Results for crystals of space group Cm: band gaps

Using GPAW 26.7.0 at the PBE level, we calculated the band gaps of 9 crystals of space group Cm. The results are tabulated below. The geometries used here were obtained from an earlier relaxation with r2SCAN+D3(BJ). Note on the mean atomic mass: it follows from the composition and is not an output of the calculations.

```
crystal,mean atomic mass (u),band gap (eV)
WMoS4,68,0.946
WMo3Se2S6,68,0.804
ZrHf3Se3S5,85,0.489
W4SeS7,87,0.986
TiPt2Se4S2,91,0.461
In4TeSe2S,97,0.464
ZrHf3Te3Se3S2,109,0.000
Ta2W2TeSe7,117,0.000
ZrHf3Te5Se3,125,0.000
```

The band gap and the mean atomic mass broadly move in opposite directions: crystals with a larger band gap mostly show a lower mean atomic mass. Compare W4SeS7 with WMo3Se2S6: the former has the larger band gap, at 0.986 eV against 0.804 eV, but its mean atomic mass of 87 u is higher than the 68 u of WMo3Se2S6. The 4 crystals that contain tellurium have a mean band gap of 0.116 eV, compared with 0.737 eV for the rest.